## Crystals of the ReO3 type and their density and volume per atom

This table holds the density and volume per atom of 7 crystals of the ReO3 type. The numbers come from r2SCAN calculations run in the unnamed plane-wave code. The mean atomic mass does not come from the calculations. You can get it from the formula alone.

| crystal | density (g/cm³) | mean atomic mass (u) | volume per atom (Å³) |
|---|---|---|---|
| FeBr3 | 3.711 | 73.9 | 33.1 |
| ScCl3 | 2.055 | 37.8 | 30.6 |
| MnBr3 | 3.709 | 73.7 | 33.0 |
| TaF3 | 5.673 | 59.5 | 17.4 |
| BiF3 | 4.762 | 66.5 | 23.2 |
| MnCl3 | 2.516 | 40.3 | 26.6 |
| Cu3N | 6.247 | 51.2 | 13.6 |

As a rule, a larger volume per atom comes with a lower density. There may be exceptions. Not all crystals follow it. FeBr3 has a larger volume per atom than ScCl3, 33.1 Å³ versus 30.6 Å³. Its density, however, is higher: 3.711 g/cm³ versus 2.055 g/cm³. The mean atomic mass is 73.9 u for FeBr3 and 37.8 u for ScCl3. This explains why FeBr3 is denser, even with more volume per atom. Density is mass per atom divided by volume per atom. Cu3N has the smallest volume per atom of all entries. FeBr3 has the largest volume per atom.